### The net spin moments per atom of crystals that contain hafnium

This table holds calculated net spin moments per atom for 17 crystals that contain hafnium. The method was HSE06, run in the unnamed plane-wave code. Relaxation of the structures was done first, with PBEsol. Unlike the other columns, the mean atomic mass is fixed by the formula. It was not calculated.

| crystal | structure | mean atomic mass (u) | net moment per atom (μB) |
|---|---|---|---|
| HfTiNbVO8 | Pmmm | 41.52 | 0.16 |
| HfTi3CrN5 | I4mm | 44.41 | 0.21 |
| HfVO4 | P2_1 | 48.90 | 0.17 |
| HfVO4 | P2_1/c | 48.90 | 0.17 |
| Hf2TiRuO8 | C222 | 52.83 | 0.17 |
| KEuHfNbO6 | F-43m | 55.84 | 0.70 |
| Zr2HfVN4 | Cmmm | 58.49 | 0.23 |
| Hf2TiTaO8 | Pmm2 | 59.48 | 0.08 |
| Hf3VO8 | P-4m2 | 59.53 | 0.08 |
| Hf3Nb2Cr3N8 | Pm | 61.83 | 0.44 |
| Zr6Hf4VAlN12 | C2 | 62.80 | 0.10 |
| HfCrN2 | P-6m2 | 64.62 | 0.53 |
| Hf3VN4 | Cmmm | 80.31 | 0.23 |
| Hf3VN4 | Pm-3m | 80.31 | 0.34 |
| Hf3CrN4 | C2/m | 80.44 | 0.23 |
| HfVSe4 | P2_1/c | 90.89 | 0.18 |
| Hf2TiSe6 | Immm | 97.63 | 0.11 |

Sorting by the mean atomic mass does not sort the net spin moment per atom in any clear way. With 61.83 u and 62.80 u, the mean atomic mass of Hf3Nb2Cr3N8 and Zr6Hf4VAlN12 is nearly the same. The net spin moment per atom of Hf3Nb2Cr3N8 is 0.44 μB, that of Zr6Hf4VAlN12 is 0.10 μB.